What you see in the table are the minimum direct gaps of 7 crystals of three elements, calculated with LAK using VASP 6.6.1. These calculations use structures that were relaxed with a different method, PBEsol. The column with the mean atomic mass needs no calculation at all. You can read it off the formula.

| crystal | minimum direct gap (eV) | mean atomic mass (u) |
|---|---|---|
| Hf2GeO6 (I4/mmm) | 1.24 | 58.4 |
| HfMoO5 (I4mm) | 1.42 | 50.6 |
| Mg3CdTe4 (Cm) | 2.61 | 87.0 |
| Zr2Hf3O10 (R-3m) | 4.37 | 58.5 |
| TiSiO4 (C2) | 4.57 | 23.3 |
| BaClF (P4/nmm) | 5.99 | 63.9 |
| Mg3ZnF8 (C2/m) | 6.51 | 24.2 |

The minimum direct gap is largest for Mg3ZnF8 (6.51 eV) and smallest for Hf2GeO6 (1.24 eV). The minimum direct gap and the mean atomic mass seem unrelated for these crystals, at least in any way the table makes clear. A quick split helps here: the 3 crystals that contain hafnium come to 2.34 eV in mean minimum direct gap, the others to 4.92 eV.